**Films that contain selenium and their minimum direct gap, electron affinity, mean nearest-neighbour distance and ionisation energy**

The table below lists minimum direct gap, electron affinity, mean nearest-neighbour distance and ionisation energy for 6 films that contain selenium. All values were calculated with SCAN in VASP.

| crystal | crystal structure | film | minimum direct gap (eV) | electron affinity (eV) | mean nearest-neighbour distance (Å) | ionisation energy (eV) |
|---|---|---|---|---|---|---|
| Ge2PbSe3(001) | – | 9 Å, Ge at the surface | 0.725 | 4.636 | 2.827 | 5.4 |
| Mg2PbSe3(001) | – | 9 Å, Mg at the surface | 1.170 | 4.369 | 2.843 | 5.2 |
| Ge2TeSe(11-20) | R3m | 8.2 Å | 0.955 | 4.138 | 2.635 | 5.0 |
| PbSe(001) | – | 9 Å, Pb at the surface | 0.875 | 3.654 | 2.983 | 4.5 |
| Sn2PbSe3(001) | – | 9 Å, Sn at the surface | 0.367 | 3.957 | 2.935 | 4.3 |
| SnSe(001) | rock salt | 15.0 Å | 0.222 | 3.823 | 2.841 | 4.0 |

The electron affinity of Ge2PbSe3(001) is the largest here, 4.636 eV. The electron affinity of PbSe(001) is the smallest, 3.654 eV. Crystals with a higher ionisation energy mostly have a larger electron affinity as well. It is a tendency, not a strict rule. Compare PbSe(001) with Sn2PbSe3(001). PbSe(001) has the higher ionisation energy of the two, 4.5 eV against 4.3 eV. Its electron affinity is still smaller, 3.654 eV against 3.957 eV.